Listed below are the calculated mean nearest-neighbour distance and Young's modulus of 11 crystals of two elements. All values come from PBE+D3(BJ) calculations carried out in SIESTA 5.4.2.

```
crystal	structure	mean nearest-neighbour distance (Å)	Young's modulus (GPa)
MgO	rock salt	2.1158	314.9
ZnSe	wurtzite	2.4720	66.6
LiBr	zinc blende	2.5155	16.5
LiBr	NiAs type	2.7039	52.3
KCl	rock salt	3.1358	28.3
CdTe	zinc blende	2.8101	30.8
GaAs	zinc blende	2.4778	98.0
LiBr	wurtzite	2.5152	15.3
ZnSe	P6_222	2.4827	104.0
CdSe	wurtzite	2.6645	33.0
ZnSe	zinc blende	2.4718	73.3
```

- Among these crystals, the Young's modulus of MgO is the highest, at 314.9 GPa. That of LiBr (wurtzite) is the lowest, at 15.3 GPa.
- In most cases, the crystals with a higher Young's modulus are those with a smaller mean nearest-neighbour distance.
- The tendency does not hold for every pair. For LiBr (NiAs type), the Young's modulus is higher than for LiBr (wurtzite) (52.3 GPa and 15.3 GPa), but the mean nearest-neighbour distance is larger (2.7039 Å and 2.5152 Å).
- The tendency is also not followed by CdTe relative to LiBr (zinc blende). At 30.8 GPa, the Young's modulus of CdTe is higher than that of LiBr (zinc blende) (16.5 GPa), whereas the mean nearest-neighbour distance of CdTe, at 2.8101 Å, is larger than that of LiBr (zinc blende), at 2.5155 Å.